**Calculated volume per atom and band gap of crystals of space group P4mm**

The table holds volume per atom and band gap for 9 crystals of space group P4mm. The values come from r2SCAN calculations run in the unnamed plane-wave code.

| crystal | volume per atom (Å³) | band gap (eV) |
|---|---|---|
| Al3Cu | 14.71 | 0.0 |
| GdO | 13.43 | 0.0 |
| GdN | 13.76 | 0.0 |
| TiCo | 13.35 | 0.0 |
| SnSe | 27.27 | 0.3 |
| KNbO3 | 12.98 | 2.0 |
| PbTiO3 | 13.25 | 2.1 |
| KTaO3 | 12.71 | 2.6 |
| CaO | 12.23 | 3.3 |

Band gap and volume per atom tend to move in opposite directions in this table. SnSe and GdO do not fit. The band gap is larger for SnSe (0.3 eV against 0.0 eV), while the volume per atom of SnSe is larger (27.27 Å³ against 13.43 Å³). The 5 crystals that contain oxygen have a mean band gap of 2.0 eV, the others one of 0.1 eV.